For 12 crystals that contain nitrogen, we calculated the minimum direct gaps with LDA (VWN), using FLEUR, and gathered the results in the table. For the geometry, an earlier relaxation with r2SCAN was used. The mean atomic mass is simply worked out from the formula, not calculated like the other properties.

```
crystal   structure  mean atomic mass (u)  minimum direct gap (eV)
Y2AlN3         Immm                  41.1                      1.1
Y6ScInN8       R-3m                  50.3                      0.8
BaTaNO2      P4/mmm                  72.9                      0.2
InAlN2         P3m1                  42.5                      1.0
CuPN2         I-42d                  30.6                      2.1
ScInN2         C2/m                  46.9                      1.4
Al5InN6        P3m1                  27.8                      1.5
Ba3SbN     P6_3/mmc                 109.6                      0.8
Ca2NF         P-3m1                  28.3                      1.4
LaN        P6_3/mmc                  76.5                      0.3
Al2InN3      Cmc2_1                  35.1                      2.3
GaAlN2         P3m1                  31.2                      2.9
```

GaAlN2 has the largest minimum direct gap in the table, at 2.9 eV, and BaTaNO2 the smallest, at 0.2 eV. Here mean atomic mass and minimum direct gap pull in opposite directions. Where the mean atomic mass is higher, the minimum direct gap is usually smaller. The trend does not hold for Al2InN3 and Ca2NF. With 35.1 u against 28.3 u, Al2InN3 is the one whose mean atomic mass is higher, but its minimum direct gap is larger (2.3 eV against 1.4 eV). The 5 crystals that contain aluminium have a mean minimum direct gap of 1.8 eV, compared with 1.0 eV for the rest.